In the table, 6 crystals of space group Cmm2 that contain molybdenum are listed together with their lattice parameter b and mean nearest-neighbour distance, obtained from LDA calculations performed in Quantum ESPRESSO.

```
crystal	b (Å)	mean nearest-neighbour distance (Å)
TaNbWMo3	4.490	2.7087
TiTaWMo	4.511	2.6716
NbMo	4.512	2.7039
TiTaNbMo3	4.528	2.6830
TaNbMo2O8	6.880	1.9734
Ta2NbMoO8	6.886	1.9841
```

The smallest lattice parameter b was calculated for TaNbWMo3, 4.490 Å, whereas Ta2NbMoO8 reaches the largest lattice parameter b in the set, 6.886 Å. An inverse relation between lattice parameter b and mean nearest-neighbour distance is observed: a larger lattice parameter b mostly goes with a smaller mean nearest-neighbour distance. A counterexample is NbMo, whose lattice parameter b (4.512 Å) is larger than that of TiTaWMo (4.511 Å) but whose mean nearest-neighbour distance (2.7039 Å) is larger than the value for TiTaWMo (2.6716 Å).